# Maximum shift of a host atom, defect formation energy and outward shift of the neighbours of point defects in crystals that contain silicon: calculated values

Scope: 10 point defects in crystals that contain silicon. Quantities: maximum shift of a host atom, defect formation energy and outward shift of the neighbours. Method: PBE, run in GPAW.

| crystal | crystal structure | defect | max. shift of a host atom (Å) | defect formation energy (eV) | mean outward shift of neighbours (Å) |
|---|---|---|---|---|---|
| Si3N4 | P6_3/m | N vacancy (site 2 of 2), cell of 27 atoms | 0.09 | 3.3 | -0.09 |
| Si4GeSnC4 | P3m1 | Ge-on-Si antisite (site 2 of 4), cell of 30 atoms | 0.09 | 0.9 | 0.09 |
| SiO2 | P4_12_12 | Si vacancy, cell of 23 atoms | 0.51 | 15.4 | -0.18 |
| Si3Ge3N8 | Imm2 | Si-on-Ge antisite (4-fold site), cell of 28 atoms | 0.08 | -1.8 | -0.08 |
| Si4Ge11C | Pm | Si vacancy (site 1 of 4), cell of 31 atoms | 0.25 | 2.0 | -0.20 |
| SiGe | Pm | Si vacancy (site 1 of 4), cell of 31 atoms | 0.49 | 3.1 | -0.20 |
| Si2SnC3 | Cm | C-on-Si antisite (site 3 of 4), cell of 24 atoms | 0.37 | 4.9 | -0.10 |
| SiGe2 | Imm2 | Ge vacancy (next to 4 Ge), cell of 29 atoms | 0.39 | 2.7 | -0.26 |
| GeSiC2 | P-4m2 | Ge-on-Si antisite, cell of 32 atoms | 0.08 | 1.3 | 0.08 |
| Ti7NiSi8 | Cm | Si vacancy (site 6 of 6), cell of 31 atoms | 0.28 | 2.1 | -0.02 |

The extremes of defect formation energy are 15.4 eV for the Si vacancy in SiO2 and -1.8 eV for the Si-on-Ge antisite in Si3Ge3N8. Sorting by defect formation energy shows a tendency: a higher defect formation energy is usually paired with a larger maximum shift of a host atom. One exception is the N vacancy in Si3N4 against the Si vacancy in Ti7NiSi8: the N vacancy in Si3N4 has the higher defect formation energy (3.3 eV against 2.1 eV), yet its maximum shift of a host atom is smaller (0.09 Å against 0.28 Å). Mean defect formation energy: 1.4 eV for the 6 crystals that contain germanium, 6.4 eV for the rest.